**A table of mean nearest-neighbour distance and elastic constant C11 for crystals of two elements**

For 13 crystals of two elements, the table gives the mean nearest-neighbour distance and elastic constant C11. These are calculated values, obtained with PBEsol in GPAW.

```
crystal              mean nearest-neighbour distance (Å)  C11 (GPa)
Rb2O (antifluorite)                                2.901      63.12
TaW (CsCl type)                                    2.779     393.06
Li3Zn (Fm-3m)                                      2.755      28.23
Al6Ru (R-3)                                        2.695     219.75
LuS (rock salt)                                    2.656     291.42
CuIr (WC type)                                     2.632     474.20
Nb3Si (Pm-3n)                                      2.603     346.45
Ni3Sn (Cu3Au type)                                 2.599     279.42
AlAs (zinc blende)                                 2.462     107.73
AgF (rock salt)                                    2.444      86.85
Si3Ge (P3m1)                                       2.371     175.77
TaN (WC type)                                      2.218     673.53
SiO2 (P4_12_12)                                    1.630      52.83
```

Across the table, the mean nearest-neighbour distance does not follow the elastic constant C11 in any obvious way. In this table, TaN has the highest elastic constant C11, at 673.53 GPa, and Li3Zn the lowest, at 28.23 GPa.